Values of effective electron mass, minimum optical phonon frequency and static permittivity for crystals that contain germanium

Each row of the table is one of 12 crystals that contain germanium. The columns hold effective electron mass, minimum optical phonon frequency and static permittivity, and these were computed in the unnamed code with PBEsol.

| crystal | electron mass (mₑ) | min. optical phonon at Γ (cm⁻¹) | static relative permittivity |
|---|---|---|---|
| Ge3Se4O2 (P1) | 0.33 | 43 | 13.80 |
| ZrGePb2O6 (Amm2) | 0.59 | 47 | 56.58 |
| Zr2GeSnO8 (I-4) | 0.59 | 52 | 31.64 |
| Mg2GeSnO6 (C2/m) | 0.26 | 76 | 19.39 |
| SiGeSn2O8 (I-4m2) | 0.22 | 107 | 14.63 |
| Zn2GeSnO6 (R3) | 0.21 | 114 | 15.73 |
| Ge2N2O (Cmc2_1) | 0.32 | 136 | 7.64 |
| Si3Ge3N8 (R-3m) | 0.33 | 145 | 14.94 |
| Si5GeN8 (Pm) | 0.47 | 151 | 8.54 |
| Si3Ge3N8 (C2) | 0.37 | 178 | 10.66 |
| LiGeBO4 (I-4) | 0.59 | 230 | 6.62 |
| Mg2SiGeO6 (R3) | 0.40 | 240 | 10.36 |

The effective electron mass and the minimum optical phonon frequency show no clear relation in this table.